**Hydrogen interstitials in crystals that contain germanium compared by defect formation energy and maximum shift of a host atom**

Using MACE, the defect formation energy and maximum shift of a host atom of 8 hydrogen interstitials in crystals that contain germanium were calculated with MACE-MPA-0. The results are set out in the table below.

| crystal | crystal structure | defect | defect formation energy (eV) | max. shift of a host atom (Å) |
|---|---|---|---|---|
| TiNiGe | Pnma | H interstitial, cell of 25 atoms | 0.03 | 0.12 |
| Si2GeSnC2 | P3m1 | H interstitial, cell of 25 atoms | 0.90 | 0.20 |
| Ge7Sn | Pmm2 | H interstitial, cell of 33 atoms | 0.96 | 0.39 |
| HfSiGeSnO8 | I-4m2 | H interstitial, cell of 25 atoms | -0.06 | 0.47 |
| Si5Ge7 | Cm | H interstitial, cell of 25 atoms | 0.95 | 0.50 |
| Si5Ge5Sn2 | Pm | H interstitial, cell of 25 atoms | 0.92 | 0.51 |
| SiGe | zinc blende | H interstitial, cell of 55 atoms | 0.95 | 0.53 |
| GePb | zinc blende | H interstitial, cell of 33 atoms | 0.49 | 0.61 |

There is no obvious connection here between defect formation energy and maximum shift of a host atom. The defect formation energy ranges from -0.06 eV for the H interstitial in HfSiGeSnO8 to 0.96 eV for the H interstitial in Ge7Sn. The defects are neutral, and their energies refer to atoms exchanged with the pure elements.